# Ionisation energy, band gap and electron affinity of films that contain aluminium

The table lists the ionisation energy, band gap and electron affinity of 16 films that contain aluminium, calculated with r2SCAN+D3(BJ) in VASP. Structures come from an earlier relaxation with PBE.

| crystal | crystal structure | film | ionisation energy (eV) | band gap (eV) | electron affinity (eV) |
|---|---|---|---|---|---|
| Al2O3(0001) | R-3c | 17.5 Å | 6.894 | 5.58 | 1.312 |
| Al2GaAs2N(100) | Imm2 | 3.8 Å | 5.921 | 2.56 | 3.357 |
| Al2AsP(11-20) | P3m1 | 7.9 Å | 5.945 | 2.13 | 3.813 |
| AlAs(10-10) | wurtzite | 10.5 Å | 5.621 | 1.91 | 3.710 |
| AlInSbP(11-20) | P3m1 | 4.3 Å | 5.504 | 1.78 | 3.725 |
| Al2Ga3P5(11-20) | R3m | 7.8 Å | 5.789 | 1.61 | 4.182 |
| Al3As2P(11-20) | P3m1 | 8.0 Å | 5.769 | 1.55 | 4.223 |
| AlBSbAs(11-20) | R3m | 3.9 Å | 5.511 | 1.54 | 3.970 |
| AlGaInAs3(11-20) | P3m1 | 8.3 Å | 5.352 | 1.48 | 3.871 |
| AlCuS2(110) | I-42d | 5.7 Å | 5.871 | 1.32 | 4.547 |
| AlGa4Sb5(11-20) | R3m | 4.4 Å | 5.109 | 1.24 | 3.866 |
| Al2CS(11-20) | R3m | 10.4 Å | 4.901 | 1.23 | 3.671 |
| Al3AsP2(100) | I-4m2 | 9.9 Å | 5.799 | 1.21 | 4.587 |
| Al4SbAsP2(11-20) | R3m | 8.1 Å | 5.396 | 1.17 | 4.223 |
| AlIn2AsP2(11-20) | P3m1 | 6.2 Å | 5.529 | 0.91 | 4.622 |
| Al2TeC(11-20) | R3m | 11.0 Å | 4.733 | 0.88 | 3.855 |

The largest band gap belongs to Al2O3(0001) and the smallest band gap to Al2TeC(11-20). Where the band gap is larger, the ionisation energy is mostly higher too. AlInSbP(11-20) and Al3AsP2(100) run against this: AlInSbP(11-20) has the larger band gap (1.78 eV against 1.21 eV), yet its ionisation energy is lower, 5.504 eV against 5.799 eV. AlAs(10-10) relative to AlCuS2(110) is a further case. Its band gap is larger (1.91 eV and 1.32 eV respectively), whereas its ionisation energy is lower (5.621 eV and 5.871 eV respectively).